### Table of point defects in crystals that contain sulfur: gap between filled and empty levels and maximum atomic spin moment

This table covers 12 point defects in crystals that contain sulfur. For each, the gap between filled and empty levels and maximum atomic spin moment were computed with HSE06. The unnamed code was used. A separate method, PBEsol, was used earlier to relax the structures.

| crystal | crystal structure | defect | gap between filled and empty levels (eV) | max. spin moment of an atom (μB) |
|---|---|---|---|---|
| Zr2HfSnS2O6 | Fmm2 | Cu-doped, cell of 24 atoms | 2.6 | 0.700 |
| Fe2TeSO8F2 | C2 | O vacancy (site 3 of 4), cell of 27 atoms | 2.5 | 4.050 |
| ZnCdSeS | Pmm2 | Mn-doped, +0.75% biaxial strain in the (100) plane, cell of 32 atoms | 1.9 | 4.259 |
| BaLa2MnS5 | I4/mcm | Lu-doped, cell of 36 atoms | 1.7 | 4.194 |
| FeAg2SnS4 | Fmm2 | Al-doped, cell of 32 atoms | 1.0 | 3.813 |
| Sr2GeS4 | P2_1/m | Lu-doped, cell of 28 atoms | 0.9 | 0.181 |
| TiNiBi2S6 | R3 | Ge-doped, cell of 40 atoms | 0.3 | 1.502 |
| PbS | rock salt | S-on-Pb antisite, cell of 32 atoms | 0.1 | 0.475 |
| MgIn2S4 | spinel | Na-doped, cell of 28 atoms | 0.0 | 0.111 |
| Bi2SO2 | I4/mmm | Bi vacancy, cell of 24 atoms | 0.0 | 0.507 |
| Zn3HgS4 | P-4m2 | Cu-doped, +1.2% biaxial strain in the (001) plane, cell of 32 atoms | 0.0 | 0.310 |
| SrSnS3 | Pnma | Bi-doped, cell of 40 atoms | 0.0 | 0.135 |

When the crystals are compared, a larger gap between filled and empty levels is usually matched by a larger maximum atomic spin moment. One exception is Cu-doped Zr2HfSnS2O6 compared with Lu-doped BaLa2MnS5: Cu-doped Zr2HfSnS2O6 has the larger gap between filled and empty levels of the two (2.6 eV against 1.7 eV), yet its maximum atomic spin moment is smaller (0.700 μB against 4.194 μB).